**Calculated mean nearest-neighbour distance and density for crystals that contain hafnium**

The mean nearest-neighbour distance and density given below for 16 crystals that contain hafnium come from calculations with PBE in CP2K 2026.2. The mean atomic mass needs no calculation, as it follows from the formula alone.

| crystal | structure | mean atomic mass (u) | mean nearest-neighbour distance (Å) | density (g/cm³) |
|---|---|---|---|---|
| HfO2 | P6_422 | 70.2 | 1.938 | 4.77 |
| ZrHfO4 | Pnc2 | 55.6 | 2.046 | 7.40 |
| HfSnO4 | P2_1/m | 60.2 | 2.060 | 8.40 |
| HfTiNbN3 | Imm2 | 60.2 | 2.169 | 9.33 |
| Ba2HfVO6 | P4/mmm | 60.0 | 2.185 | 7.27 |
| Hf2TiNb2N5 | Immm | 66.1 | 2.191 | 10.08 |
| Zr4HfTa2N7 | C2/m | 71.7 | 2.233 | 10.22 |
| Hf3N2 | R3m | 112.7 | 2.247 | 13.44 |
| ZrHf3Si2N2 | Pm | 88.9 | 2.310 | 9.80 |
| Hf2CoNi2Si4 | Imm2 | 71.7 | 2.402 | 7.65 |
| Hf4P4C | I4/mmm | 94.4 | 2.439 | 6.61 |
| ZrHfRe2Si2 | P-62m | 116.4 | 2.588 | 12.07 |
| HfTiSi2Ge2 | F222 | 71.3 | 2.648 | 7.26 |
| HfSiSe | P4/nmm | 95.2 | 2.696 | 8.69 |
| Rb2HfCl6 | Fm-3m | 62.5 | 2.721 | 3.35 |
| Hf2Ge | I4/mcm | 143.2 | 2.778 | 12.20 |

The mean nearest-neighbour distance and the mean atomic mass broadly rise together: a larger mean nearest-neighbour distance usually comes with a higher mean atomic mass. Rb2HfCl6 and Hf3N2 go against this tendency: with a mean nearest-neighbour distance of 2.721 Å, Rb2HfCl6 exceeds Hf3N2 (2.247 Å) in this respect, yet its mean atomic mass, 62.5 u, is lower than that of Hf3N2, 112.7 u. Zr4HfTa2N7 and Hf3N2 have nearly the same mean nearest-neighbour distance (2.233 Å and 2.247 Å), yet their mean atomic mass differs clearly, 71.7 u against 112.7 u.